### Calculated volume per atom, formation energy and density for crystals that contain boron

Here are 15 crystals that contain boron. For each one we give the volume per atom, formation energy and density, calculated with PBEsol in VASP 6.6.1.

```
crystal,volume per atom (Å³),formation energy (eV/atom),density (g/cm³)
Ga3B2Sb5 (R3m),24.1,0.23,5.79
B4Sb2AsP (Cm),15.1,0.14,5.41
NiAuB (Pmn2_1),11.7,0.13,12.65
InAu2BSe4 (I-4),22.6,-0.09,7.67
CrFeB7C (Pm),7.0,-0.12,4.61
CaGeBP (P4/nmm),17.7,-0.28,3.62
MnB2 (R-3m),7.5,-0.38,5.68
CoNiB2 (P2_1/m),7.7,-0.39,7.51
Cr4AlGaB4 (Cmmm),9.3,-0.44,6.24
Y2Fe3CoB4 (C222),11.8,-0.53,6.32
Ta2B (I4/mcm),13.4,-0.56,15.41
Y2GaBAs4 (Pm),21.8,-0.57,5.32
ZrNb2B6 (R-3m),9.4,-0.89,6.71
Sc2B3N5 (C2),8.7,-1.31,3.69
La2AlBO6 (P4/mmm),10.0,-2.96,6.84
```

Of all crystals here, Ta2B has the highest density: 15.41 g/cm³. CaGeBP has the lowest density: 3.62 g/cm³. In this table, the density and the volume per atom show no clear relation. In g/cm³, density is 1.6605 times the mean atomic mass in u, divided by the volume per atom in Å³. The density of Ga3B2Sb5 is 5.79 g/cm³, that of MnB2 is 5.68 g/cm³. These are close. Yet the volume per atom is 24.1 Å³ for Ga3B2Sb5 and 7.5 Å³ for MnB2.